### Minimum direct gap and effective hole mass for a set of crystals that contain lead

For 7 crystals that contain lead, the minimum direct gap and effective hole mass given below were obtained from optB86b-vdW calculations carried out in VASP. Prior to these calculations, all structures were relaxed with r2SCAN.

| crystal | structure | minimum direct gap (eV) | hole mass (mₑ) |
|---|---|---|---|
| PbTe | P6_3/mmc | 1.136 | 0.22 |
| HfTiPb2O6 | P4/mmm | 1.659 | 0.45 |
| NbPb2BiO6 | Amm2 | 1.917 | 0.68 |
| Ti2SnPb3O9 | Cm | 2.632 | 0.66 |
| HfTiPb2O6 | Amm2 | 2.762 | 0.53 |
| CaHf2PbO6 | I-42m | 3.430 | 1.37 |
| WPbO4 | P2_13 | 4.459 | 4.36 |

The largest minimum direct gap in the table belongs to WPbO4 (4.459 eV), the smallest minimum direct gap to PbTe (1.136 eV). A larger effective hole mass is, for most entries, accompanied by a larger minimum direct gap. The trend does not hold for NbPb2BiO6 and HfTiPb2O6 (Amm2). Although the effective hole mass of NbPb2BiO6, 0.68 mₑ, is larger than that of HfTiPb2O6 (Amm2), 0.53 mₑ, the minimum direct gap of NbPb2BiO6 (1.917 eV) is smaller than that of HfTiPb2O6 (Amm2) (2.762 eV). Calculations such as these cannot establish that every crystal listed can be made. Some of them exist only on paper.